Entries: 6 films that contain tin. For each, mean nearest-neighbour distance and surface energy as calculated with PET-OMat-S+D3(BJ) (UPET).

| crystal | crystal structure | film | mean nearest-neighbour distance (Å) | surface energy (J/m²) |
|---|---|---|---|---|
| Pd3Sn(311) | Cu3Au type | 4.8 Å | 2.6666 | 1.957 |
| GeSnO4(100) | Cmmm | 12.9 Å | 1.9217 | 1.288 |
| MgSn2O3(010) | P2_1/m | 8.0 Å | 2.0811 | 0.856 |
| TiSnS4(110) | Imma | 7.5 Å | 2.3956 | 0.548 |
| CdSnSbP(11-20) | R3m | 4.4 Å | 2.5577 | 0.546 |
| SnS2(001) | Fd-3m | 10.4 Å | 2.5322 | 0.528 |

Pd3Sn(311) has the highest surface energy in the table, 1.957 J/m². SnS2(001) has the lowest, 0.528 J/m². Checked mean nearest-neighbour distance against surface energy: no clear connection in these data.